For 13 crystals that contain chromium, the table lists density of states near the Fermi level, degree of spin polarisation near the Fermi level and net spin moment per atom. These are calculated values, obtained with PBEsol in GPAW.

| crystal | structure | DOS within 0.2 eV of the Fermi level (states/eV per atom) | degree of spin polarisation (%) | net moment per atom (μB) |
|---|---|---|---|---|
| CrAl2FeCo4 | R-3m | 0.60 | 94.2 | 1.000 |
| TaNbCrN3 | P3m1 | 0.40 | 17.2 | 0.334 |
| NbCr2AlSe6 | R3 | 0.32 | 53.2 | 0.403 |
| MnCr2Te4 | C2/m | 0.53 | 49.5 | 0.226 |
| Cr3Te2Se | P-6m2 | 0.46 | 58.9 | 1.961 |
| Cr2CN | P-3m1 | 0.94 | 26.7 | 0.103 |
| CrP | P6_3/mmc | 0.84 | 42.4 | 0.569 |
| NbCr2AlTe6 | R3 | 0.45 | 20.5 | 0.422 |
| VCr2Te4 | C2/m | 0.60 | 28.4 | 1.069 |
| Ta2CrN3 | P-6 | 0.36 | 69.6 | 0.195 |
| La2MnCrS6 | Fm-3m | 0.33 | 48.9 | 0.679 |
| Cr2SeS | P3m1 | 0.60 | 94.8 | 2.000 |
| Cr4AlPbC2 | P-6m2 | 0.95 | 3.6 | 0.267 |

- The density of states near the Fermi level does not follow the degree of spin polarisation near the Fermi level in any clear way in this set.
- The density of states near the Fermi level is highest for Cr4AlPbC2, at 0.95 states/eV per atom, and lowest for NbCr2AlSe6, at 0.32 states/eV per atom.
- The mean density of states near the Fermi level is 0.39 states/eV per atom for the 3 crystals that contain niobium and 0.62 states/eV per atom for all the others.